# Overview of crystals of two elements with calculated elastic constant C11, elastic constant C12 and formation energy

Below are 11 crystals of two elements, each with its elastic constant C11, elastic constant C12 and formation energy as calculated with SevenNet-l3i5 in SevenNet.

\begin{tabular}{lrrrr}
\hline
crystal & structure & C11 (GPa) & C12 (GPa) & formation energy (eV/atom) \\
\hline
SnC & zinc blende & 182.50 & 103 & 0.7457 \\
Al2Mo & antifluorite & 75.03 & 76 & 0.5480 \\
Co3Cu5 & P-6m2 & 227.67 & 169 & 0.3259 \\
Ni7Au & P4/mmm & 285.26 & 129 & 0.0635 \\
TaC & zinc blende & 293.43 & 188 & -0.1257 \\
Fe3Pt & Cu3Au type & 175.28 & 153 & -0.1531 \\
ZrCo3 & Cu3Au type & 215.61 & 162 & -0.2216 \\
SiC & wurtzite & 392.52 & 153 & -0.2666 \\
ScAl & CsCl type & 68.22 & 78 & -0.4682 \\
GaN & zinc blende & 241.15 & 142 & -0.5065 \\
ZnSe & zinc blende & 74.13 & 50 & -0.7177 \\
\hline
\end{tabular}

Ranking the crystals by elastic constant C11 and by elastic constant C12 gives broadly similar orders, with a higher elastic constant C11 usually meaning a higher elastic constant C12. Ni7Au departs from this tendency: its elastic constant C11 is higher than that of ZrCo3 (285.26 GPa against 215.61 GPa), yet its elastic constant C12 is lower (129 GPa against 162 GPa).